Crystals that contain germanium: transverse speed of sound, density and longitudinal speed of sound

For 8 crystals that contain germanium, the transverse speed of sound, density and longitudinal speed of sound given here were computed with PET-OMAD-S, using UPET.

| crystal | structure | transverse speed of sound (km/s) | density (g/cm³) | longitudinal speed of sound (km/s) |
|---|---|---|---|---|
| Si13Ge | R3 | 4.402 | 2.6 | 7.709 |
| Si11Ge | Pmm2 | 4.356 | 2.6 | 7.630 |
| Si2Ge2C | Cm | 3.930 | 4.3 | 6.761 |
| GeSnSeS3 | C2/m | 2.496 | 4.7 | 4.199 |
| GeC3 | P-4m2 | 6.486 | 5.3 | 10.285 |
| ZrGeO4 | Cmmm | 4.264 | 5.7 | 7.880 |
| GeSnTeS | R3m | 2.022 | 5.8 | 3.527 |
| HfTi3Si2Ge2 | Pmm2 | 2.427 | 6.9 | 5.108 |

The longitudinal speed of sound and the transverse speed of sound move largely in step, and a higher transverse speed of sound is found mostly among the crystals whose longitudinal speed of sound is higher. Not every pair follows it, however. For ZrGeO4 the longitudinal speed of sound is 7.880 km/s and for Si13Ge it is 7.709 km/s, so ZrGeO4 has the higher longitudinal speed of sound, but its transverse speed of sound of 4.264 km/s is lower than the 4.402 km/s found for Si13Ge. No crystal here exceeds GeC3 in transverse speed of sound, and none falls below GeSnTeS, whose value of 2.022 km/s compares with 6.486 km/s for GeC3.